We calculated the mean nearest-neighbour distance and surface energy of 12 films that contain aluminium with MEAM in LAMMPS 22 Jul 2025. The results are collected in the table below.

```json
[
  {"crystal": "MgAl(10-10)", "crystal structure": "R-3m", "film": "6.1 Å", "mean nearest-neighbour distance (Å)": 2.881, "surface energy (J/m²)": 0.73},
  {"crystal": "MgAl5(010)", "crystal structure": "C2/m", "film": "5.8 Å", "mean nearest-neighbour distance (Å)": 2.819, "surface energy (J/m²)": 0.83},
  {"crystal": "MgAl4(10-11)", "crystal structure": "R-3m", "film": "7.6 Å", "mean nearest-neighbour distance (Å)": 2.819, "surface energy (J/m²)": 0.81},
  {"crystal": "MgAl7(11-20)", "crystal structure": "R-3m", "film": "4.3 Å", "mean nearest-neighbour distance (Å)": 2.753, "surface energy (J/m²)": 0.76},
  {"crystal": "AlNi3(111)", "crystal structure": "Cu3Au type", "film": "8.1 Å", "mean nearest-neighbour distance (Å)": 2.481, "surface energy (J/m²)": 1.65},
  {"crystal": "AlPt(001)", "crystal structure": "P2_13", "film": "7.3 Å", "mean nearest-neighbour distance (Å)": 2.465, "surface energy (J/m²)": 1.26},
  {"crystal": "AlCo2Ni(100)", "crystal structure": "I4/mmm", "film": "7.1 Å", "mean nearest-neighbour distance (Å)": 2.461, "surface energy (J/m²)": 2.18},
  {"crystal": "TiAl2Ni3(11-20)", "crystal structure": "P-3m1", "film": "6.1 Å", "mean nearest-neighbour distance (Å)": 2.459, "surface energy (J/m²)": 1.90},
  {"crystal": "Al3CoNi2(010)", "crystal structure": "P2_1/m", "film": "4.0 Å", "mean nearest-neighbour distance (Å)": 2.401, "surface energy (J/m²)": 1.38},
  {"crystal": "Al2CoNi(110)", "crystal structure": "P4/mmm", "film": "4.1 Å", "mean nearest-neighbour distance (Å)": 2.396, "surface energy (J/m²)": 1.34},
  {"crystal": "TiAlN2(11-20)", "crystal structure": "R-3m", "film": "5.8 Å", "mean nearest-neighbour distance (Å)": 2.016, "surface energy (J/m²)": 2.58},
  {"crystal": "AlN(110)", "crystal structure": "zinc blende", "film": "7.8 Å", "mean nearest-neighbour distance (Å)": 1.874, "surface energy (J/m²)": 1.80}
]
```

- The surface energy is highest for TiAlN2(11-20), at 2.58 J/m², and lowest for MgAl(10-10), at 0.73 J/m².
- Crystals with a larger mean nearest-neighbour distance mostly have a lower surface energy. This is a tendency, not a strict rule.
- The tendency does not hold for AlCo2Ni(100) and Al2CoNi(110). For AlCo2Ni(100), the mean nearest-neighbour distance is 2.461 Å and the surface energy is 2.18 J/m². For Al2CoNi(110), they are 2.396 Å and 1.34 J/m². So AlCo2Ni(100) has the larger mean nearest-neighbour distance but the higher surface energy.
- Averaged over the 4 crystals that contain magnesium, the surface energy is 0.78 J/m². Averaged over the rest, it is 1.76 J/m².
- AlPt(001) and AlCo2Ni(100) have nearly the same mean nearest-neighbour distance (2.465 Å and 2.461 Å), but clearly different surface energies (1.26 J/m² and 2.18 J/m²).